Crystals of four elements: densities of states near the Fermi level

For 16 crystals of four elements, we calculated densities of states near the Fermi level with WC, using FLEUR. The results are given in the following table. The crystal structures used here had been relaxed beforehand with PBEsol. Only the mean atomic mass is not a calculated quantity here. It is fixed by the formula.

```
crystal      structure  DOS within 0.2 eV of the Fermi level (states/eV per atom)  mean atomic mass (u)
TiVMoN3           P3m1                                                       0.51                    39
Li4In2CoPd         R3m                                                       0.53                    53
HfV2CN2           P3m1                                                       0.58                    53
ZrHf2TiN4         Cmmm                                                       0.35                    69
TaWMoP3           Amm2                                                       0.42                    92
ZrCo2PbO6       P4/mmm                                                       0.43                    51
Cu2Ag3PdSn2        R3m                                                       0.29                    99
NbCrW2C4          Pmm2                                                       0.37                    70
FeCo2NiB2           Cm                                                       1.05                    42
Zr2AlInN4         Cmmm                                                       0.26                    48
TiTaNbN3          P3m1                                                       0.42                    61
Li2NiCuO4        I-4m2                                                       0.33                    25
Zr6SiSnB           P-6                                                       0.72                    78
Zr2GaInN4         Cmmm                                                       0.26                    53
Co4PdPt2Rh        P2/m                                                       1.10                   104
KSrFe4As4         C2/m                                                       0.80                    65
```

Crystals that contain cobalt, of which there are 4, show a mean density of states near the Fermi level of 0.78 states/eV per atom, while the other crystals average 0.44 states/eV per atom. Comparing the density of states near the Fermi level with the mean atomic mass across the table reveals no consistent pattern.